### Crystals of space group P-43m that contain germanium and their formation energy, lattice parameter a, density and band gap

We have now calculated the formation energy, lattice parameter a, density and band gap for 7 crystals of space group P-43m that contain germanium, using revTPSS in VASP, and the results are collected in the table.

| crystal | formation energy (eV/atom) | a (Å) | density (g/cm³) | band gap (eV) |
|---|---|---|---|---|
| GeSn3C4 | 0.60 | 4.95 | 6.53 | 1.0 |
| Nb4Co4Si3Ge | -0.62 | 5.59 | 7.26 | 0.9 |
| Nb4Co4SiGe3 | -0.57 | 5.62 | 8.00 | 1.1 |
| TiSi3Ge4 | 0.26 | 5.65 | 3.89 | 0.4 |
| TaSi3Ge4 | 0.47 | 5.66 | 5.08 | 0.0 |
| Si3Ge4Sn | 0.07 | 5.70 | 4.42 | 0.2 |
| Ge5Sn3 | 0.03 | 6.04 | 5.43 | 0.0 |

- As a rough rule here, the larger the band gap, the smaller the lattice parameter a.
- The trend does not hold for Nb4Co4SiGe3 compared with GeSn3C4. With 1.1 eV against 1.0 eV, Nb4Co4SiGe3 has the larger band gap, but its lattice parameter a of 5.62 Å is larger than that of GeSn3C4, which is 4.95 Å.
- Ge5Sn3 comes out on top for lattice parameter a with 6.04 Å, while GeSn3C4 sits at the bottom with 4.95 Å.